**Formation energy, mean nearest-neighbour distance and density of crystals of space group P-6m2**

I calculated the formation energy, mean nearest-neighbour distance and density of 10 crystals of space group P-6m2 with PBE, using GPAW 26.7.0, and the values are collected in the table below.

| crystal | formation energy (eV/atom) | mean nearest-neighbour distance (Å) | density (g/cm³) |
|---|---|---|---|
| CoBC | 0.31 | 1.8510 | 5.8 |
| Al2AgSn2Sb | 0.17 | 2.9335 | 6.3 |
| CuRu3 | 0.11 | 2.6290 | 11.2 |
| NbMnFe4 | -0.05 | 2.4960 | 8.0 |
| Pt4Si3Ge3 | -0.40 | 2.5290 | 10.4 |
| AlNi4Si | -0.49 | 2.3504 | 7.1 |
| NbVCN | -0.69 | 2.0513 | 6.0 |
| Zr4AlInC2 | -0.75 | 2.5008 | 6.2 |
| Sc2BeP2Se | -0.92 | 2.3382 | 3.0 |
| In2CdGeO6 | -1.28 | 2.0143 | 6.2 |

There is a loose tendency for crystals with a higher density to have a larger mean nearest-neighbour distance too. An exception I noticed is NbMnFe4: its density of 8.0 g/cm³ is above the 6.3 g/cm³ of Al2AgSn2Sb, but its mean nearest-neighbour distance, 2.4960 Å, is smaller than the 2.9335 Å I get for Al2AgSn2Sb. With a density of 6.3 g/cm³, Al2AgSn2Sb is close to In2CdGeO6 at 6.2 g/cm³. Their mean nearest-neighbour distances, though, are 2.9335 Å and 2.0143 Å.